# Crystals of space group C2/m compared by maximum atomic spin moment and mean nearest-neighbour distance

Below are 16 crystals of space group C2/m with their maximum atomic spin moment and mean nearest-neighbour distance, as calculated using VASP 6.6.1 with PBEsol.

```
crystal	max. spin moment of an atom (μB)	mean nearest-neighbour distance (Å)
NbV3S8	0.959	2.330
HfTi2VO8	0.855	1.937
Sr4MnPdO6	3.139	2.133
GdGaO3	6.774	2.025
Fe3Ni	2.271	2.421
FeNiRu2	2.034	2.542
Fe6Ru	2.300	2.422
TaV2CrC4	1.470	2.039
GdGa3O6	6.776	1.905
MnCoGe2	0.846	2.352
Ni7Pd	0.674	2.450
Mn5O8	3.916	1.886
NiCuO2	0.665	1.845
Sr2RuBiO6	1.916	2.101
Mn2FeCo5	2.614	2.416
Ni5Pd2	0.716	2.518
```

The largest maximum atomic spin moment in the table belongs to GdGa3O6 (6.776 μB), the smallest to NiCuO2 (0.665 μB). Maximum atomic spin moment and mean nearest-neighbour distance do not appear to be related in any clear way here. Close in maximum atomic spin moment (0.855 μB vs. 0.846 μB), HfTi2VO8 and MnCoGe2 still differ clearly in mean nearest-neighbour distance: 1.937 Å against 2.352 Å. Mean maximum atomic spin moment: 3.434 μB for the 7 crystals that contain oxygen, 1.543 μB for all others.